Here you find 11 crystals that contain platinum, each with its maximum zone-centre phonon frequency without LO shift and bulk modulus. These numbers come from SevenNet-0 calculations run in SevenNet.

```
crystal      structure  max. phonon at Γ, no LO shift (cm⁻¹)  bulk modulus (GPa)
Fe2CoPt           Cmmm                                 216.3               91.69
Zr6ZnPt           Pm-3                                 158.9              101.47
Al7Pt3           Im-3m                                 365.8              120.00
Zr3PtSi4            Pm                                 373.9              122.60
Ni2Pt2SiGe3         Pm                                 358.9              128.91
Ni3PtSiGe3          Pm                                 301.4              138.73
MnFe7Pt8          Cmmm                                 240.8              156.04
Al2NiPt         I4/mmm                                 311.7              159.59
Al3CoNi3Pt          Pm                                 330.4              169.73
FeNi9Pt2          Cmmm                                 252.0              209.61
AlPtMo6          P-4m2                                 278.3              251.12
```

The maximum zone-centre phonon frequency without LO shift is highest for Zr3PtSi4 (373.9 cm⁻¹) and lowest for Zr6ZnPt (158.9 cm⁻¹). The maximum zone-centre phonon frequency without LO shift does not follow the bulk modulus in any clear way in this set. The mean maximum zone-centre phonon frequency without LO shift is 344.7 cm⁻¹ for the 3 crystals that contain silicon and 269.3 cm⁻¹ for all others.